This table collects our PBEsol results for the maximum atomic spin moment and density of states near the Fermi level of 15 films with (111) faces. We run all calculations in FLEUR.

| crystal | crystal structure | film | max. spin moment of an atom (μB) | DOS within 0.2 eV of the Fermi level (states/eV per atom) |
|---|---|---|---|---|
| GdPt3(111) | – | 9 Å, Gd at the surface | 6.9 | 0.92 |
| LaGdPt6(111) | – | 9 Å, La at the surface | 6.9 | 0.93 |
| GdScPt6(111) | – | 9 Å, Sc at the surface | 6.9 | 0.97 |
| Fe2Co3Pt15(111) | – | 11 Å, Fe at the surface | 3.2 | 1.38 |
| Fe6AuPt(111) | – | 8 Å, Au at the surface | 2.8 | 1.10 |
| Fe3Pd(111) | Cu3Au type | 4.2 Å | 2.7 | 1.31 |
| GaFe3(111) | Cu3Au type | 8.3 Å | 2.4 | 0.99 |
| Fe13Mo2(111) | – | 12 Å, Mo at the surface | 2.4 | 0.83 |
| La2MnGa6(111) | Fm-3m | 5.1 Å | 2.3 | 0.70 |
| CoPt3(111) | – | 11 Å, Co at the surface | 2.0 | 1.46 |
| Co(111) | fcc | 10.0 Å | 1.8 | 1.11 |
| TiCo3(111) | Cu3Au type | 6.1 Å | 1.3 | 1.11 |
| VNi2Si3(111) | – | 12 Å, V at the surface | 1.2 | 0.63 |
| V2Ni3Si4(111) | – | 9 Å, V at the surface | 1.1 | 0.71 |
| Ti2V7(111) | – | 8 Å, Ti at the surface | 0.4 | 1.52 |

The density of states near the Fermi level does not follow the maximum atomic spin moment in any clear way in this set. The 3 crystals that contain gadolinium have a mean maximum atomic spin moment of 6.9 μB, the others one of 2.0 μB.